# Crystals of space group P-3m1 compared by formation energy, refractive index at 193 nm, mean nearest-neighbour distance and onset of strong absorption

The following values of the formation energy, refractive index at 193 nm, mean nearest-neighbour distance and onset of strong absorption refer to 6 crystals of space group P-3m1 and were obtained from PBEsol calculations performed with GPAW.

| crystal | formation energy (eV/atom) | refractive index at 193 nm | mean nearest-neighbour distance (Å) | onset of absorption above 10 per μm (eV) |
|---|---|---|---|---|
| Mg4ZnCdO6 | -2.224 | 2.0 | 2.13 | 3.8 |
| Y2Se3 | -1.781 | 1.6 | 2.82 | 2.2 |
| Ba3P2S8 | -1.312 | 2.2 | 2.29 | 3.2 |
| CaAg2S2 | -0.899 | 1.9 | 2.64 | 2.6 |
| Ba3As2S8 | -1.113 | 2.0 | 2.38 | 2.8 |
| Mg4ZnHgO6 | -2.077 | 2.1 | 2.14 | 2.3 |

Taken as a whole, the data suggest that a larger mean nearest-neighbour distance is usually accompanied by a lower onset of strong absorption. The tendency does not hold for Ba3As2S8 and Mg4ZnHgO6. With a mean nearest-neighbour distance of 2.38 Å, Ba3As2S8 exceeds Mg4ZnHgO6 (2.14 Å) in this respect, but its onset of strong absorption of 2.8 eV is higher than that of Mg4ZnHgO6, which is 2.3 eV.